**A look at electron affinity, ionisation energy and minimum direct gap in films that contain zinc**

For 10 films that contain zinc, we calculated the electron affinity, ionisation energy and minimum direct gap. The calculations used HSE06@PBE and were carried out in GPAW. The atomic positions and cells come from an earlier relaxation with PBE.

| crystal | crystal structure | film | electron affinity (eV) | ionisation energy (eV) | minimum direct gap (eV) |
|---|---|---|---|---|---|
| ZnCd3Te2Se2(010) | Cm | 6.6 Å | 3.759 | 5.94 | 2.185 |
| ZnCd2Te3(11-20) | P3m1 | 6.9 Å | 3.557 | 5.76 | 2.199 |
| MgZnCdTe3(11-20) | P3m1 | 6.8 Å | 3.352 | 5.87 | 2.520 |
| Zn4Te2SeS(010) | Cm | 10.4 Å | 3.465 | 6.05 | 2.589 |
| ZnSe(110) | zinc blende | 10.1 Å | 3.710 | 6.38 | 2.669 |
| ZnO(11-20) | wurtzite | 9.9 Å | 4.747 | 7.60 | 2.867 |
| ZnTe(11-20) | wurtzite | 6.5 Å | 3.215 | 5.99 | 2.945 |
| MgZnSe2(11-20) | R3m | 6.2 Å | 3.357 | 6.51 | 3.152 |
| Zn2SeS(11-20) | R3m | 4.0 Å | 3.111 | 6.76 | 3.648 |
| ZnWO4(010) | P2/c | 11.6 Å | 3.701 | 8.54 | 4.898 |

ZnWO4(010) has the highest ionisation energy in the table. The lowest belongs to ZnCd2Te3(11-20). As a rule, the minimum direct gap is larger where the ionisation energy is higher. ZnSe(110) and ZnTe(11-20) break the pattern. The ionisation energy of ZnSe(110), 6.38 eV, is higher than the 5.99 eV of ZnTe(11-20). Even so, its minimum direct gap is smaller: 2.669 eV against 2.945 eV. The mean ionisation energy comes to 5.92 eV for the 5 crystals that contain tellurium. It comes to 7.16 eV for all the others.